The table lists elastic constant C13, bulk modulus and maximum zone-centre phonon frequency without LO shift for 10 crystals that contain scandium, all calculated with PET-OMat-S in UPET 0.3.1.

\begin{tabular}{lrrr}
\hline
crystal & C13 (GPa) & bulk modulus (GPa) & max. phonon at Γ, no LO shift (cm⁻¹) \\
\hline
Sc2TaNbN4 (P-6m2) & 116 & 254 & 691.1 \\
ScTaSbP (P-6m2) & 92 & 108 & 375.1 \\
ScAl3Ga2N6 (P3m1) & 91 & 171 & 797.6 \\
Sc6InN7 (R-3m) & 90 & 191 & 629.6 \\
ScMnCoMo (P4mm) & 86 & 138 & 308.2 \\
ScZn2 (I4\_1/amd) & 66 & 71 & 254.7 \\
Sc6SiSnB (P-6) & 60 & 78 & 425.8 \\
Sc2TeSe (R-3m) & 53 & 70 & 237.8 \\
ScTi2N (P6\_3/mmc) & 49 & 107 & 544.4 \\
ScNbInC (P-6m2) & 45 & 107 & 562.5 \\
\hline
\end{tabular}

At the top of the range in maximum zone-centre phonon frequency without LO shift stood ScAl3Ga2N6 with 797.6 cm⁻¹, and at the bottom Sc2TeSe with 237.8 cm⁻¹. On the whole, a higher maximum zone-centre phonon frequency without LO shift went with a higher bulk modulus in this table. ScTi2N and ScMnCoMo did not fit the tendency. ScTi2N had the higher maximum zone-centre phonon frequency without LO shift, 544.4 cm⁻¹ against 308.2 cm⁻¹, and still the lower bulk modulus, 107 GPa against 138 GPa. The 4 crystals that contain nitrogen had a mean maximum zone-centre phonon frequency without LO shift of 665.7 cm⁻¹, the others one of 360.7 cm⁻¹.